## Computed c-axis lattice thermal conductivity at 300 K, volume per atom and density of crystals of space group I-4m2

Calculated values of c-axis lattice thermal conductivity at 300 K, volume per atom and density follow for 10 crystals of space group I-4m2. Method: PET-OMat-S+D3(BJ). Program: UPET. Note on the mass column: it is taken from the formula and was not calculated.

```
crystal   c-axis lattice thermal conductivity at 300 K (W/(m K))  volume per atom (Å³)  density (g/cm³)  mean atomic mass (u)
Cd3TeSe2                                                       3                 30.62            5.629                   104
Mg3TeSe2                                                       5                 28.10            3.530                    60
Al2InSb3                                                      10                 30.95            4.776                    89
Ga3SbAs2                                                      14                 24.86            5.352                    80
Al3SbP2                                                       16                 22.89            3.200                    44
Al2BAsP2                                                      17                 17.80            3.135                    34
Al2GaP2N                                                      20                 16.25            3.401                    33
Ga3As2P                                                       22                 21.98            4.911                    65
Al2InN3                                                       50                 12.00            4.862                    35
Al2GaN3                                                       77                 10.78            4.254                    28
```

The density of Cd3TeSe2 is the highest in the set (5.629 g/cm³). The density of Al2BAsP2 is the lowest (3.135 g/cm³). Crystals with a higher density mostly have a higher mean atomic mass as well.

Compare Al2GaN3 and Al3SbP2. Density: 4.254 g/cm³ and 3.200 g/cm³. Mean atomic mass: 28 u and 44 u. So Al2GaN3 has the higher density but the lower mean atomic mass. Density is mean atomic mass divided by volume per atom. Al3SbP2 has the heavier atoms, but its volume per atom is 22.89 Å³, against 10.78 Å³ for Al2GaN3. That makes Al3SbP2 the less dense one. For crystals that contain phosphorus (4 of them), the average density is 3.662 g/cm³. For the others it is 4.734 g/cm³.